### Maximum shift of a host atom, outward shift of the neighbours, defect formation energy and gap between filled and empty levels of point defects in crystals that contain tellurium

Below are 10 point defects in crystals that contain tellurium with their maximum shift of a host atom, outward shift of the neighbours, defect formation energy and gap between filled and empty levels. All values were calculated with PBE using VASP.

| crystal | crystal structure | defect | max. shift of a host atom (Å) | mean outward shift of neighbours (Å) | defect formation energy (eV) | gap between filled and empty levels (eV) |
|---|---|---|---|---|---|---|
| ZnCd3Te4 | P3m1 | Cd-on-Zn antisite, cell of 32 atoms | 0.1 | 0.1 | −0.11 | 0.633 |
| Cd2TeSe | P3m1 | Se-on-Cd antisite (next to 1 Se and 3 Te), cell of 36 atoms | 0.2 | 0.1 | 2.06 | 0.258 |
| GeSb2Te4 | – | Sb-on-Ge antisite, sheet, cell of 28 atoms | 0.2 | 0.2 | 0.30 | 0.000 |
| Bi2Sb2Te3Se3 | – | Te vacancy (next to 3 Sb), sheet, cell of 19 atoms | 0.2 | −0.1 | 1.17 | 0.202 |
| Mg2Hg3Te4S | Cm | S-on-Te antisite (site 2 of 4), cell of 30 atoms | 0.4 | −0.2 | −0.10 | 0.184 |
| MgZnTeSe | P3m1 | Te vacancy, cell of 35 atoms | 0.7 | −0.3 | 2.48 | 0.452 |
| Zn2CdTe3 | Cm | Zn-on-Cd antisite (site 1 of 2), cell of 36 atoms | 0.2 | −0.1 | −0.08 | 0.780 |
| MgCdTe2 | R3m | Mg-on-Cd antisite, cell of 28 atoms | 0.0 | 0.0 | −0.84 | 1.372 |
| WTe2 | – | W vacancy, sheet, cell of 35 atoms | 0.2 | −0.1 | 3.09 | 0.000 |
| ZnCdTe2 | R3m | Cd vacancy, cell of 27 atoms | 0.3 | −0.3 | 2.34 | 0.000 |

As a tendency, a larger maximum shift of a host atom goes with a smaller outward shift of the neighbours. The Sb-on-Ge antisite in GeSb2Te4 and the Mg-on-Cd antisite in MgCdTe2 run against this: the Sb-on-Ge antisite in GeSb2Te4 has the larger maximum shift of a host atom (0.2 Å against 0.0 Å), yet its outward shift of the neighbours is larger, 0.2 Å against 0.0 Å. Only neutral defects are considered, with atoms exchanged with the pure elements.